Crystals of two elements and their computed Fermi velocities

We calculated Fermi velocities for 14 crystals of two elements. The method was LDA (VWN), and the program was FLEUR MaX-R8.1. All structures come from an earlier relaxation with PBE. The formula of each crystal fixes its mean atomic mass. The calculations play no part in it.

| crystal | mean Fermi velocity (×10⁵ m/s) | mean atomic mass (u) |
|---|---|---|
| YPb3 (Cu3Au type) | 5.71 | 177.63 |
| Mg2Ni (antifluorite) | 7.61 | 35.77 |
| TaAl (WC type) | 5.71 | 103.97 |
| WSi2 (fluorite) | 4.80 | 80.00 |
| YS (rock salt) | 8.61 | 60.48 |
| Nb2C (CdI2 type) | 2.98 | 65.94 |
| Al2Pd (antifluorite) | 10.48 | 53.46 |
| TaW2 (P-3m1) | 7.40 | 182.88 |
| MoC (WC type) | 5.53 | 53.98 |
| CuPd (CsCl type) | 3.67 | 84.98 |
| Mn3Ge (Cu3Au type) | 1.77 | 59.36 |
| FeS (NiAs type) | 2.53 | 43.95 |
| NbAl (WC type) | 4.72 | 59.94 |
| V2Mn (CdI2 type) | 4.06 | 52.27 |

For the Fermi velocity, Mn3Ge marks the low end of the table and Al2Pd the high end. Between the Fermi velocity and the mean atomic mass, this table shows no clear connection.